The table lists the elastic constant C11, mean nearest-neighbour distance, Poisson's ratio and elastic constant C44 of 9 crystals of two elements, as calculated with optB88-vdW in CP2K.

| crystal | structure | C11 (GPa) | mean nearest-neighbour distance (Å) | Poisson's ratio | C44 (GPa) |
|---|---|---|---|---|---|
| HfTe2 | CdI2 type | 79.2 | 2.91 | 0.2240 | 12 |
| ZnS | zinc blende | 96.3 | 2.36 | 0.3111 | 42 |
| PdTe | NiAs type | 121.0 | 2.86 | 0.3969 | 21 |
| HfS2 | P6_3mc | 145.4 | 2.55 | 0.2553 | 7 |
| NiSi2 | fluorite | 169.0 | 2.37 | 0.3490 | 61 |
| GaP | P6_3/mmc | 183.8 | 2.27 | 0.2901 | 3 |
| TaAs | I4_1md | 276.1 | 2.63 | 0.2778 | 82 |
| SrB6 | Pm-3m | 413.5 | 1.89 | 0.1976 | 75 |
| SiO2 | CdI2 type | 506.4 | 1.81 | 0.2688 | 5 |

The mean nearest-neighbour distance is mostly smaller where the elastic constant C11 is higher. This tendency is not followed by TaAs and ZnS. Although TaAs has the higher elastic constant C11 (276.1 GPa against 96.3 GPa), its mean nearest-neighbour distance is larger (2.63 Å against 2.36 Å). Of all entries, the mean nearest-neighbour distance is largest for HfTe2 (2.91 Å) and smallest for SiO2 (1.81 Å).